Calculations with PBE in CP2K were carried out for 17 crystals of space group Pmmn. The resulting densities of states near the Fermi level are summarized in the table. No calculation is required for the mean atomic mass, which is determined by the formula.

```
crystal  DOS within 0.2 eV of the Fermi level (states/eV per atom)  mean atomic mass (u)
PtIr3                                                         1.09                   193
AgAu                                                          0.30                   152
CuAu                                                          0.29                   130
Ag3Sn                                                         0.29                   111
InAs                                                          0.36                    95
TaNbP2                                                        0.61                    84
ZrTaSi2                                                       0.42                    82
ZrHfSi2                                                       0.41                    81
Ni3Sb                                                         0.79                    74
ZrHfN2                                                        0.27                    74
OsB2                                                          0.21                    71
NiGe                                                          0.34                    66
AlCu3                                                         0.32                    54
ZrTiSi2                                                       0.42                    49
NiSi                                                          0.31                    43
ZrVN2                                                         0.52                    43
ZrTiC2                                                        0.15                    41
```

The highest density of states near the Fermi level in the table is found for PtIr3 (1.09 states/eV per atom), and the lowest density of states near the Fermi level for ZrTiC2 (0.15 states/eV per atom). When the crystals are compared by mean atomic mass, no consistent pattern in the density of states near the Fermi level emerges.